**Volume per atom, formation energy and density of crystals that contain silver**

Calculated volume per atom, formation energy and density for 17 crystals that contain silver (PBEsol, the unnamed code).

```json
[
  {"crystal": "Ag2Mo3 (C2/m)", "volume per atom (Å³)": 15.673, "formation energy (eV/atom)": 0.45, "density (g/cm³)": 10.7},
  {"crystal": "Fe2Co3Ag3 (P4mm)", "volume per atom (Å³)": 13.139, "formation energy (eV/atom)": 0.25, "density (g/cm³)": 9.7},
  {"crystal": "Cu2AgRh (Heusler)", "volume per atom (Å³)": 13.215, "formation energy (eV/atom)": 0.14, "density (g/cm³)": 10.6},
  {"crystal": "CdAg5Pb2 (Pmm2)", "volume per atom (Å³)": 20.022, "formation energy (eV/atom)": 0.05, "density (g/cm³)": 11.1},
  {"crystal": "AgAuPb3 (C2)", "volume per atom (Å³)": 25.084, "formation energy (eV/atom)": 0.04, "density (g/cm³)": 12.3},
  {"crystal": "InAg2Au (P-6m2)", "volume per atom (Å³)": 18.177, "formation energy (eV/atom)": 0.02, "density (g/cm³)": 12.0},
  {"crystal": "In3Ag2 (P-3m1)", "volume per atom (Å³)": 22.260, "formation energy (eV/atom)": 0.00, "density (g/cm³)": 8.4},
  {"crystal": "AlCu2Ag (F-43m)", "volume per atom (Å³)": 13.466, "formation energy (eV/atom)": -0.08, "density (g/cm³)": 8.1},
  {"crystal": "NiAg2GeSe4 (Pmn2_1)", "volume per atom (Å³)": 22.879, "formation energy (eV/atom)": -0.12, "density (g/cm³)": 6.0},
  {"crystal": "AgInTe2 (P3m1)", "volume per atom (Å³)": 33.208, "formation energy (eV/atom)": -0.16, "density (g/cm³)": 6.0},
  {"crystal": "NiAgPd4Sn2 (Pmmm)", "volume per atom (Å³)": 15.502, "formation energy (eV/atom)": -0.36, "density (g/cm³)": 11.1},
  {"crystal": "Mg2AgAu (P4/mmm)", "volume per atom (Å³)": 17.426, "formation energy (eV/atom)": -0.43, "density (g/cm³)": 8.4},
  {"crystal": "NbAgS3 (R3)", "volume per atom (Å³)": 19.963, "formation energy (eV/atom)": -0.59, "density (g/cm³)": 4.9},
  {"crystal": "Al2AgAuS4 (P3m1)", "volume per atom (Å³)": 17.787, "formation energy (eV/atom)": -0.67, "density (g/cm³)": 5.7},
  {"crystal": "NaAgCl2 (Pmmn)", "volume per atom (Å³)": 21.019, "formation energy (eV/atom)": -1.13, "density (g/cm³)": 4.0},
  {"crystal": "AlCd2AgO4 (I-42m)", "volume per atom (Å³)": 14.195, "formation energy (eV/atom)": -1.43, "density (g/cm³)": 6.2},
  {"crystal": "BaAgSeF (P4/nmm)", "volume per atom (Å³)": 21.476, "formation energy (eV/atom)": -2.07, "density (g/cm³)": 6.6}
]
```

- On the whole, crystals with a higher formation energy also have a higher density, though not without exception.
- Against the trend, Ag2Mo3 has a density of 10.7 g/cm³, lower than the 12.3 g/cm³ of AgAuPb3, even though its formation energy of 0.45 eV/atom is higher than the 0.04 eV/atom of AgAuPb3.
- Of all entries, AgAuPb3 shows the highest density (12.3 g/cm³) and NaAgCl2 the lowest (4.0 g/cm³).